Computed values for crystals of space group R-3m: maximum zone-centre phonon frequency without LO shift, elastic constant C12, elastic constant C13 and Poisson's ratio

We look at 19 crystals of space group R-3m in this table. The columns hold the maximum zone-centre phonon frequency without LO shift, elastic constant C12, elastic constant C13 and Poisson's ratio. Every value was calculated with UPET using PET-OMat-S.

| crystal | max. phonon at Γ, no LO shift (cm⁻¹) | C12 (GPa) | C13 (GPa) | Poisson's ratio |
|---|---|---|---|---|
| YSc6N7 | 624 | 94.72 | 84.41 | 0.1950 |
| MgSnN2 | 566 | 83.12 | 43.19 | 0.2057 |
| ZrTaC2 | 675 | 133.07 | 156.22 | 0.2147 |
| Ge2SeS | 178 | 28.86 | 43.27 | 0.2536 |
| Zr2Hf3N5 | 503 | 148.51 | 175.64 | 0.2707 |
| Zr2Ru3N5 | 590 | 196.77 | 190.63 | 0.2786 |
| La2BiSb | 132 | 26.26 | 38.01 | 0.2814 |
| Sn5Te3Se2 | 147 | 20.76 | 33.72 | 0.2825 |
| Cs2ZrZn3F12 | 568 | 32.07 | 21.91 | 0.2900 |
| NiCuRu2 | 255 | 156.07 | 126.50 | 0.2953 |
| KLi6Sc | 357 | 9.43 | 6.88 | 0.3081 |
| YbMnO2 | 335 | 101.76 | 57.19 | 0.3154 |
| Nb7Fe6 | 295 | 133.21 | 113.89 | 0.3414 |
| NaN3 | 2236 | 8.16 | 19.25 | 0.3528 |
| TiTaSi2 | 376 | 81.23 | 118.07 | 0.3725 |
| Y4MgScOs2 | 253 | 66.46 | 64.09 | 0.4006 |
| NiIrSi4 | 389 | 131.60 | 137.41 | 0.4014 |
| NiIr3Si8 | 371 | 128.94 | 156.62 | 0.4028 |
| PtSnO2 | 477 | 82.92 | 112.97 | 0.4131 |

Start with the extremes. NaN3 has the highest maximum zone-centre phonon frequency without LO shift in the table, at 2236 cm⁻¹. La2BiSb has the lowest, at 132 cm⁻¹. Look at the elastic constant C12 and maximum zone-centre phonon frequency without LO shift columns side by side. No clear trend appears in this set.